# Point defects in crystals that contain zirconium: change in volume per atom, distance to the site's neighbours and substitution energy

The table lists change in volume per atom, distance to the site's neighbours and substitution energy for 10 point defects in crystals that contain zirconium, calculated with r2SCAN+rVV10 in the unnamed code.

```
crystal	crystal structure	defect	change in volume (%)	mean distance to neighbours (Å)	substitution energy (eV)
ZrHf2Ta3N6	P3m1	S-doped, cell of 48 atoms	2.0	2.38	3.227
ZrO2	P2_1/c	Mn-doped, cell of 24 atoms	-1.9	2.09	6.235
Zr2AuIrSn2	R3m	Fe-doped, cell of 24 atoms	-0.8	2.68	2.331
ZrHfH4	Imma	Ta-doped, cell of 24 atoms	-2.3	1.97	1.823
Zr2TiWTe8	P-1	Sc-doped, cell of 36 atoms	0.3	2.86	-0.397
ZrNi2Si2	I4/mmm	Fe-doped, cell of 25 atoms	-0.1	2.24	0.947
Zr2NbMoN4	Pmm2	Ta-doped, cell of 32 atoms	-0.1	2.23	0.222
Ba4Zr3O10	I4/mmm	P-doped, cell of 34 atoms	3.7	2.66	6.055
ZrP2S6	P4_2/m	C-doped, cell of 36 atoms	-3.1	1.83	2.744
ZrHf3S8	P-3m1	Y-doped, cell of 36 atoms	0.3	2.68	0.624
```

Of all entries, Sc-doped Zr2TiWTe8 has the largest distance to the site's neighbours, 2.86 Å, and C-doped ZrP2S6 the smallest, 1.83 Å. The data show a tendency for a larger change in volume per atom to go with a larger distance to the site's neighbours. S-doped ZrHf2Ta3N6 and Fe-doped Zr2AuIrSn2 deviate from this tendency. S-doped ZrHf2Ta3N6 has the larger change in volume per atom of the two (2.0 % against -0.8 %), yet its distance to the site's neighbours is smaller than that of Fe-doped Zr2AuIrSn2 (2.38 Å against 2.68 Å).

All defects are treated as neutral, with energies given for exchange of atoms with the pure elements.